**Computed minimum direct gap, mean nearest-neighbour distance and electron affinity for films with (110) faces that contain arsenic**

For this sheet I ran PBEsol calculations in VASP on 10 films with (110) faces that contain arsenic. The table gives the resulting minimum direct gap, mean nearest-neighbour distance and electron affinity.

| crystal | crystal structure | film | minimum direct gap (eV) | mean nearest-neighbour distance (Å) | electron affinity (eV) |
|---|---|---|---|---|---|
| In5Sb2As3(110) | – | 11 Å, Sb at the surface | 0.4 | 2.645 | 4.099 |
| TiRhAs(110) | half-Heusler | 4.1 Å | 0.5 | 2.367 | 3.968 |
| MgSiAs2(110) | I-42d | 10.5 Å | 0.9 | 2.392 | 4.307 |
| In2AsP(110) | – | 8 Å, As at the surface | 1.1 | 2.540 | 3.846 |
| GaAs(110) | zinc blende | 8.0 Å | 1.3 | 2.435 | 4.055 |
| Ga2AsP(110) | – | 8 Å, P at the surface | 1.3 | 2.378 | 4.172 |
| Si4AsN3O2(110) | – | 9 Å, As at the surface | 1.5 | 1.729 | 4.642 |
| BAs(110) | – | 14 Å, As at the surface | 1.5 | 2.045 | 4.872 |
| Ga3AsP2(110) | Cmc2_1 | 3.8 Å | 2.1 | 2.308 | 3.665 |
| Cd2As2O7(110) | C2/m | 16.4 Å | 2.1 | 1.802 | 5.424 |

In most cases, the crystal with the larger minimum direct gap has the smaller mean nearest-neighbour distance. The tendency does not hold for GaAs(110) and TiRhAs(110): although the minimum direct gap of GaAs(110) (1.3 eV) is larger than that of TiRhAs(110) (0.5 eV), the mean nearest-neighbour distance of GaAs(110) (2.435 Å) is larger than that of TiRhAs(110) (2.367 Å). The mean nearest-neighbour distance is largest for In5Sb2As3(110), with 2.645 Å, and smallest for Si4AsN3O2(110), with 1.729 Å.